## Computed change in volume per atom, maximum gap near the Fermi level and distance to the site's neighbours for a set of point defects in crystals that contain silicon

The following values of change in volume per atom, maximum gap near the Fermi level and distance to the site's neighbours for 13 point defects in crystals that contain silicon are calculated, not measured. The calculations used GFN1-xTB as implemented in tblite.

\begin{tabular}{lrrrrr}
\hline
crystal & crystal structure & defect & change in volume (\%) & max. gap near the Fermi level (eV) & mean distance to neighbours (Å) \\
\hline
Si4GeC5 & P3m1 & Bi-doped, cell of 40 atoms & 2.295 & 2.04 & 2.228 \\
Si5SnC6 & Cm & Al-doped, cell of 48 atoms & 0.173 & 1.84 & 2.104 \\
SiC & Imm2 & 12.5\% N, −3\% biaxial strain in the (110) plane & 0.066 & 1.09 & 1.893 \\
SiGe3C4 & Cm & 25\% Sb & 2.256 & 1.02 & 2.217 \\
Si4SnC5 & R3m & P-doped, cell of 40 atoms & 2.553 & 1.01 & 2.231 \\
TiSi4C5 & R3m & Sb-doped, cell of 40 atoms & 0.864 & 0.90 & 2.113 \\
SiGe5C6 & P31m & 6.67\% Al & 0.307 & 0.87 & 2.064 \\
SiGe2C3 & Cm & Sb-doped, cell of 36 atoms & 1.032 & 0.56 & 2.326 \\
Si3Ge2 & C2/m & P-doped, cell of 30 atoms & -0.978 & 0.41 & 2.420 \\
Si7Ge3 & Cm & Bi-doped, cell of 30 atoms & 1.370 & 0.39 & 2.686 \\
SiGe & Cm & P-doped, cell of 30 atoms & -0.951 & 0.38 & 2.423 \\
Si2Ge & Cm & 3.12\% P & -0.743 & 0.29 & 2.404 \\
Si & I4\_1/amd & In-doped, +1\% biaxial strain in the (001) plane, cell of 54 atoms & 0.471 & 0.24 & 2.660 \\
\hline
\end{tabular}

As a rule, though not always, a larger maximum gap near the Fermi level comes with a smaller distance to the site's neighbours. Bi-doped Si4GeC5 and SiGe5C6 with 6.67% Al run against this trend. The maximum gap near the Fermi level of Bi-doped Si4GeC5 is larger (2.04 eV versus 0.87 eV), while its distance to the site's neighbours is larger (2.228 Å versus 2.064 Å).

Likewise, Bi-doped Si7Ge3 has a larger maximum gap near the Fermi level than Si2Ge with 3.12% P (0.39 eV and 0.29 eV respectively), although its distance to the site's neighbours, 2.686 Å, is larger than the 2.404 Å found for Si2Ge with 3.12% P. The maximum gap near the Fermi level is largest for Bi-doped Si4GeC5, at 2.04 eV, and smallest for In-doped Si, at 0.24 eV.